The electron affinity and band gap of 8 films with (010) faces are shown below. They were computed with GPAW 26.7.0 at the HSE06@PBE level. The geometries come from an earlier relaxation with PBEsol.

```json
[
  {"crystal": "HfSiO4(010)", "crystal structure": "Cmmm", "film": "9.8 Å", "electron affinity (eV)": 5.077, "band gap (eV)": 3.0},
  {"crystal": "YTlBr4(010)", "crystal structure": "Cmmm", "film": "10.5 Å", "electron affinity (eV)": 2.909, "band gap (eV)": 4.4},
  {"crystal": "TeO2(010)", "crystal structure": "P2_12_12_1", "film": "9.9 Å", "electron affinity (eV)": 2.349, "band gap (eV)": 4.1},
  {"crystal": "Na2Zn2S3(010)", "crystal structure": "P2_1/c", "film": "7.1 Å", "electron affinity (eV)": 2.133, "band gap (eV)": 3.5},
  {"crystal": "SrSnS3(010)", "crystal structure": "Pnma", "film": "5.8 Å", "electron affinity (eV)": 4.235, "band gap (eV)": 2.6},
  {"crystal": "Li4SiGeO6(010)", "crystal structure": "Cm", "film": "9.5 Å", "electron affinity (eV)": 1.409, "band gap (eV)": 5.9},
  {"crystal": "BiSbSe3(010)", "crystal structure": "Cc", "film": "11.2 Å", "electron affinity (eV)": 3.816, "band gap (eV)": 1.5},
  {"crystal": "ZnBe2CdTe3Se(010)", "crystal structure": "Cm", "film": "8.2 Å", "electron affinity (eV)": 3.022, "band gap (eV)": 2.9}
]
```

The smallest band gap is found for BiSbSe3(010), with 1.5 eV. The largest is found for Li4SiGeO6(010), with 5.9 eV. Most crystals with a larger band gap show a smaller electron affinity. Compare HfSiO4(010) and BiSbSe3(010). The band gap is 3.0 eV for HfSiO4(010) and 1.5 eV for BiSbSe3(010). The electron affinity is 5.077 eV for HfSiO4(010) and 3.816 eV for BiSbSe3(010). So HfSiO4(010) has the larger band gap but the larger electron affinity. The table holds 3 crystals that contain oxygen. The mean band gap is 4.3 eV for these and 3.0 eV for the rest.